## Data for crystals that contain tantalum: calculated longitudinal speed of sound, Debye temperature and volume per atom

This table collects calculated longitudinal speed of sound, Debye temperature and volume per atom for 11 crystals that contain tantalum. The method throughout is MACE-MPA-0, and the program is MACE 0.3.16.

<table>
<tr><th>crystal</th><th>longitudinal speed of sound (km/s)</th><th>elastic Debye temperature (K)</th><th>volume per atom (Å³)</th></tr>
<tr><td>TaNb4VC2N4 (Cm)</td><td>7.566</td><td>565.10</td><td>10.834</td></tr>
<tr><td>Y6TaNbO14 (C2/m)</td><td>6.893</td><td>538.25</td><td>13.578</td></tr>
<tr><td>Ta2WMoP4 (Pmm2)</td><td>6.026</td><td>466.23</td><td>14.757</td></tr>
<tr><td>Ba2ZrTaO6 (P4/mmm)</td><td>5.944</td><td>442.21</td><td>14.772</td></tr>
<tr><td>TiTaAl2 (C2/m)</td><td>5.800</td><td>400.19</td><td>16.314</td></tr>
<tr><td>Ba2TaAsO6 (Fm-3m)</td><td>5.594</td><td>398.09</td><td>14.704</td></tr>
<tr><td>Ta5SiC6 (P31m)</td><td>5.186</td><td>344.63</td><td>12.589</td></tr>
<tr><td>Ta2WN3 (P3)</td><td>5.130</td><td>338.30</td><td>11.024</td></tr>
<tr><td>HfTaSi (Fmmm)</td><td>4.893</td><td>341.51</td><td>17.338</td></tr>
<tr><td>TiTaSi2 (Pmm2)</td><td>4.768</td><td>329.87</td><td>15.168</td></tr>
<tr><td>YTaZnRe (F-43m)</td><td>4.075</td><td>238.75</td><td>17.822</td></tr>
</table>

Among these crystals the Debye temperature is highest for TaNb4VC2N4 and lowest for YTaZnRe, with values of 565.10 K and 238.75 K. As a rule, crystals with a higher Debye temperature also have a higher longitudinal speed of sound, though the tendency is not strict.

One exception is HfTaSi. Its Debye temperature is higher than that of Ta2WN3 (341.51 K against 338.30 K), yet its longitudinal speed of sound is lower (4.893 km/s against 5.130 km/s). The 3 crystals that contain silicon have a mean Debye temperature of 338.67 K. For the others the mean is 423.39 K.